The table below lists the formation energy, density and mean nearest-neighbour distance of 8 crystals that contain niobium, calculated with PBE in CP2K 2026.2. The calculations do not produce the mean atomic mass, which is determined by the formula of each crystal.

```json
[
  {"crystal": "ZrTi2NbO8 (P-1)", "formation energy (eV/atom)": -2.9601, "density (g/cm³)": 4.8, "mean nearest-neighbour distance (Å)": 2.0029, "mean atomic mass (u)": 33.99},
  {"crystal": "YNbSiGeO8 (I-4m2)", "formation energy (eV/atom)": -2.5444, "density (g/cm³)": 4.8, "mean nearest-neighbour distance (Å)": 1.7829, "mean atomic mass (u)": 34.21},
  {"crystal": "Nb3VO8 (C222)", "formation energy (eV/atom)": -2.4119, "density (g/cm³)": 5.4, "mean nearest-neighbour distance (Å)": 1.9869, "mean atomic mass (u)": 38.14},
  {"crystal": "Ti3Nb2N5 (R-3m)", "formation energy (eV/atom)": -1.5027, "density (g/cm³)": 6.6, "mean nearest-neighbour distance (Å)": 2.1413, "mean atomic mass (u)": 39.94},
  {"crystal": "Na2TaNbO6 (R-3)", "formation energy (eV/atom)": -2.5993, "density (g/cm³)": 5.7, "mean nearest-neighbour distance (Å)": 2.0804, "mean atomic mass (u)": 41.58},
  {"crystal": "Lu2TaNbO8 (Immm)", "formation energy (eV/atom)": -3.0988, "density (g/cm³)": 8.0, "mean nearest-neighbour distance (Å)": 2.0178, "mean atomic mass (u)": 62.65},
  {"crystal": "TaNb3C4 (Pm-3m)", "formation energy (eV/atom)": -0.6296, "density (g/cm³)": 9.3, "mean nearest-neighbour distance (Å)": 2.2443, "mean atomic mass (u)": 63.46},
  {"crystal": "Ta3Nb3Sn2 (Pmm2)", "formation energy (eV/atom)": -0.0445, "density (g/cm³)": 11.6, "mean nearest-neighbour distance (Å)": 2.7021, "mean atomic mass (u)": 132.37}
]
```

Of the crystals listed, Ta3Nb3Sn2 has the largest mean nearest-neighbour distance (2.7021 Å) and YNbSiGeO8 the smallest (1.7829 Å). The density and the mean nearest-neighbour distance broadly move together: crystals with a higher density mostly show a larger mean nearest-neighbour distance. For Nb3VO8 and ZrTi2NbO8 the pattern is reversed: Nb3VO8 has the higher density (5.4 g/cm³ vs 4.8 g/cm³) but the smaller mean nearest-neighbour distance (1.9869 Å vs 2.0029 Å).

The calculations cannot confirm that all of these crystals can be made. Some have so far been described only on paper.